The density, volume per atom and formation energy of 11 crystals of three elements are listed in the table below. All values were calculated with SevenNet-0 in SevenNet.

```
crystal    structure  density (g/cm³)  volume per atom (Å³)  formation energy (eV/atom)
HfTiO4       P-42_1m              6.9                11.706                      -3.298
Hf3CN2          C2/m             13.3                11.957                      -1.578
TiVN2         P4/mmm              5.7                 9.219                      -1.394
Sc5BN6          P3m1              3.3                13.413                      -1.356
ZrHf5O2           C2             12.1                17.365                      -1.285
NaBiO3           R-3              6.1                15.130                      -1.210
Pt4Si3Ge      P2_1/m             12.3                15.843                      -0.642
PtRhO4          Pmmm              9.0                11.155                      -0.626
CdRh2Ge3        Fmm2              8.7                16.995                      -0.379
In5Ag4Au3         Cm             10.5                21.052                      -0.089
LiMg14Ti        Amm2              1.8                22.201                       0.050
```

- The highest formation energy in the table is found for LiMg14Ti (0.050 eV/atom), and the lowest formation energy for HfTiO4 (-3.298 eV/atom).
- A broad positive relation between volume per atom and formation energy is seen: the crystals with a larger volume per atom mostly show a higher formation energy.
- One deviation is seen for Sc5BN6 compared with PtRhO4: the volume per atom is larger for Sc5BN6 (13.413 Å³) than for PtRhO4 (11.155 Å³), whereas the formation energy of Sc5BN6 (-1.356 eV/atom) is lower than that of PtRhO4 (-0.626 eV/atom).
- For the remaining crystals the mean formation energy is -0.706 eV/atom, whereas for the 3 crystals that contain hafnium it is -2.054 eV/atom.